Computed values of density and mean nearest-neighbour distance for crystals of two elements

For 13 crystals of two elements, the density and mean nearest-neighbour distance were calculated with PW91, using Quantum ESPRESSO 7.5, and are given below. The mean atomic mass was obtained from the formula of each crystal, not from the calculations.

```
crystal,structure,density (g/cm³),mean nearest-neighbour distance (Å),mean atomic mass (u)
VAl3,I4/mmm,3.7,2.6624,33
ScN,rock salt,4.3,2.2547,29
MoSi2,I4/mmm,6.2,2.6058,51
NbP,NiAs type,6.3,2.5423,62
YBi,rock salt,7.8,3.1639,149
CoGe,P2_13,8.8,2.3707,66
Nb3Sb,Pm-3n,9.0,2.7248,100
HfO2,rutile,9.2,2.0964,70
BaAu2,P6/mmm,10.2,3.0557,177
MgAu,CsCl type,10.2,2.8615,111
Lu2O3,P-3m1,10.6,2.2001,80
Pt3Sn,Cu3Au type,17.4,2.8730,176
AuPt,CsCl type,19.4,2.7924,196
```

Of the crystals in the table, YBi had the largest mean nearest-neighbour distance, at 3.1639 Å, and HfO2 the smallest, at 2.0964 Å. The mean nearest-neighbour distance tended to follow the mean atomic mass. Crystals whose mean atomic mass was higher generally showed a larger mean nearest-neighbour distance. Lu2O3 and VAl3 went against this. With a mean atomic mass of 80 u, Lu2O3 exceeded VAl3, at 33 u, yet the mean nearest-neighbour distance of Lu2O3 was 2.2001 Å and thus smaller than the 2.6624 Å of VAl3.